Computed formation energy, density and mean nearest-neighbour distance for a set of crystals that contain germanium

For 9 crystals that contain germanium, the formation energy, density and mean nearest-neighbour distance were calculated with HSE06, using the unnamed plane-wave code. The table collects the results.

```
crystal               formation energy (eV/atom)  density (g/cm³)  mean nearest-neighbour distance (Å)
Al4GeSb2Te (I-42m)                         -0.28            4.076                                 2.55
Sc2Al4FeGe2 (I4/mmm)                       -0.45            4.364                                 2.56
GeSe2 (P3_121)                             -0.21            4.626                                 2.38
GeSnP2 (I-42d)                              0.20            4.667                                 2.46
Cu2GeTe3 (Cm)                              -0.12            5.932                                 2.56
Al3Ni4Ge (Im-3m)                           -0.59            6.835                                 2.48
NiPdGe2 (Pmc2_1)                           -0.45            8.837                                 2.40
W2SiGe3 (Amm2)                             -0.03           11.679                                 2.64
PdIrGe2 (P2_1/c)                           -0.56           11.790                                 2.46
```

Of all entries, GeSnP2 shows the highest formation energy and Al3Ni4Ge the lowest formation energy. In this table, the formation energy and the mean nearest-neighbour distance show no clear relation.